The table lists the ionisation energy, band gap, electron affinity and surface energy of 10 films that contain selenium. All values were calculated with PBE in VASP.

| crystal | crystal structure | film | ionisation energy (eV) | band gap (eV) | electron affinity (eV) | surface energy (J/m²) |
|---|---|---|---|---|---|---|
| AlInSe3(10-10) | R32 | 5.9 Å | 5.6 | 1.193 | 4.410 | 0.063 |
| Zn2Hg2SeS3(11-20) | P3m1 | 6.1 Å | 5.9 | 1.616 | 4.317 | 0.217 |
| ZnCdTeSe(11-20) | R3m | 10.9 Å | 5.4 | 1.301 | 4.139 | 0.253 |
| AlAgSeS(010) | Cc | 8.3 Å | 5.7 | 1.769 | 3.964 | 0.351 |
| MgSe(110) | rock salt | 7.8 Å | 5.1 | 1.298 | 3.842 | 0.634 |
| SnSe(001) | rock salt | 12.0 Å | 4.1 | 0.508 | 3.642 | 0.103 |
| Cd2TeSe(11-20) | P3m1 | 4.5 Å | 5.7 | 2.148 | 3.570 | 0.155 |
| PbSe(110) | rock salt | 8.7 Å | 4.7 | 1.148 | 3.566 | 0.250 |
| Cs2Rb2Se3S3(010) | Cm | 8.0 Å | 4.3 | 1.260 | 3.068 | 0.167 |
| BaSe(110) | rock salt | 9.4 Å | 4.0 | 1.993 | 1.988 | 0.568 |

When the crystals are compared, a higher ionisation energy is usually matched by a larger electron affinity. Against this tendency, the electron affinity of Cd2TeSe(11-20) (3.570 eV) is smaller than that of ZnCdTeSe(11-20) (4.139 eV), although Cd2TeSe(11-20) has a higher ionisation energy (5.7 eV against 5.4 eV). Of all entries, the electron affinity of AlInSe3(10-10) is largest (4.410 eV). That of BaSe(110) is smallest (1.988 eV).